### Table of electronic permittivity and minimum direct gap: crystals of four elements

This table holds calculated electronic permittivity and minimum direct gap for 15 crystals of four elements. The method is PBEsol, and the program is VASP.

```
crystal,structure,electronic relative permittivity,minimum direct gap (eV)
Li2Be2SbAs,P-6m2,13.93,1.379
ZnBeTeSe,Pmm2,7.58,1.406
ScInBN3,P3m1,11.25,1.473
NbPb2BiO6,Amm2,6.16,1.744
Cs2AgPCl6,Fm-3m,5.78,1.903
LuCuNCl,P3m1,6.36,2.074
HfTiSn2O6,I4mm,7.00,2.126
Cs2AgSbCl6,Fm-3m,4.84,2.260
ZrHfTi2O8,Amm2,6.85,2.419
Ti2GePbO6,P4mm,6.34,2.458
Sr2ZrTiO6,I4/m,5.39,2.696
KLiNb2O6,R3,5.28,2.700
Ba2YSbO6,Fm-3m,4.30,3.904
La2AlGaO6,R-3,4.76,4.350
MgZrB2O6,R-3,3.65,4.379
```

Crystals with a larger minimum direct gap mostly have a lower electronic permittivity. Compare ZrHfTi2O8 with Cs2AgPCl6. With 2.419 eV, ZrHfTi2O8 has the larger minimum direct gap (against 1.903 eV), yet its electronic permittivity of 6.85 is higher than the 5.78 of Cs2AgPCl6. Minimum direct gap barely separates Li2Be2SbAs from ZnBeTeSe (1.379 eV, 1.406 eV). Electronic permittivity does: 13.93 against 7.58. The 9 crystals that contain oxygen have a mean electronic permittivity of 5.53. The others average 8.29. The electronic permittivity is highest for Li2Be2SbAs, at 13.93, and lowest for MgZrB2O6, at 3.65.